Computed effective electron mass and minimum direct gap in a set of crystals of three elements

The table below lists effective electron mass and minimum direct gap for 9 crystals of three elements, calculated with v2-sregTM in VASP 6.6.1. The structures used were those relaxed previously with HSE06, a separate method. The mean atomic mass requires no calculation of the kind described here. It is fixed by the formula.

| crystal | structure | mean atomic mass (u) | electron mass (mₑ) | minimum direct gap (eV) |
|---|---|---|---|---|
| CaSn2O5 | C2/c | 44.69 | 0.3 | 1.907 |
| CaCu2Te2 | P-3m1 | 84.47 | 0.4 | 1.382 |
| CaCu2S2 | P-3m1 | 46.26 | 0.2 | 1.267 |
| CaSi2O5 | C2/c | 22.03 | 0.5 | 5.424 |
| Y2C3N6 | C2/m | 27.08 | 0.8 | 2.626 |
| TiSiO4 | F-43m | 23.32 | 3.5 | 4.614 |
| Ga2In3P5 | I-4m2 | 63.88 | 0.1 | 1.170 |
| CaCu2Se2 | P-3m1 | 65.02 | 0.1 | 0.902 |
| CaPb2O5 | C2/c | 66.81 | 0.2 | 0.639 |

The data show that a larger effective electron mass is usually found alongside a larger minimum direct gap. An exception is found in Ga2In3P5 and CaPb2O5: the minimum direct gap of Ga2In3P5 is larger (1.170 eV against 0.639 eV), but its effective electron mass of 0.1 mₑ is smaller than the 0.2 mₑ of CaPb2O5.